Below, the table shows the minimum direct gap, Poisson's ratio and elastic constant C13 of 10 crystals of space group I-4m2, as we calculate them with PBEsol in GPAW.

<table>
<tr><th>crystal</th><th>minimum direct gap (eV)</th><th>Poisson's ratio</th><th>C13 (GPa)</th></tr>
<tr><td>LuTaO4</td><td>2.877</td><td>0.412</td><td>128</td></tr>
<tr><td>Zn2CdSeS2</td><td>1.257</td><td>0.332</td><td>58</td></tr>
<tr><td>Si2Ge</td><td>0.504</td><td>0.225</td><td>57</td></tr>
<tr><td>Si5Sn</td><td>0.207</td><td>0.244</td><td>56</td></tr>
<tr><td>Al2BSbAs2</td><td>0.253</td><td>0.277</td><td>55</td></tr>
<tr><td>Zn3TeSe2</td><td>1.012</td><td>0.304</td><td>48</td></tr>
<tr><td>Al2GaSb3</td><td>0.731</td><td>0.267</td><td>40</td></tr>
<tr><td>SiO2</td><td>5.787</td><td>0.317</td><td>37</td></tr>
<tr><td>CsGaF4</td><td>5.308</td><td>0.297</td><td>12</td></tr>
<tr><td>KLiMgTe2</td><td>2.309</td><td>0.329</td><td>10</td></tr>
</table>

Crystals with a higher Poisson's ratio tend to have a larger minimum direct gap as well. Compared with CsGaF4, Zn2CdSeS2 goes against the trend. It has a higher Poisson's ratio, 0.332 instead of 0.297, and still its minimum direct gap of 1.257 eV is smaller than the 5.308 eV of CsGaF4. SiO2 has the largest minimum direct gap in the table (5.787 eV), and Si5Sn has the smallest minimum direct gap (0.207 eV). These calculations cannot tell whether every crystal here can actually be made. Some exist only on paper.